Gathered in the table are 12 crystals of three elements, together with their density, mean nearest-neighbour distance and formation energy as calculated with MACE using MACE-MPA-0.

```
crystal	density (g/cm³)	mean nearest-neighbour distance (Å)	formation energy (eV/atom)
Si3Ge2C5 (R3m)	4.1	1.81	0.22
LiAlSi (P4/nmm)	2.0	2.56	-0.14
FePt6Si (P4/mmm)	17.4	2.76	-0.27
Ga3AlAs4 (P-43m)	4.7	2.48	-0.39
Ta2MoSi6 (I4/mmm)	8.2	2.63	-0.45
SnPb4Se5 (R-3m)	7.5	3.08	-0.55
Pb2SeS (C2/m)	7.6	3.04	-0.56
CsLaBi (I4/mmm)	5.7	3.62	-0.56
DyMn2Si2 (I4/mmm)	6.9	2.50	-0.67
HfNb2N3 (I4/mmm)	9.9	2.19	-1.29
LiTiS2 (P-3m1)	3.1	2.50	-1.43
Cu2P2O7 (C2/m)	3.8	1.61	-1.75
```

Knowing the formation energy of a crystal in this set says little about its mean nearest-neighbour distance, since the two vary without any evident pattern.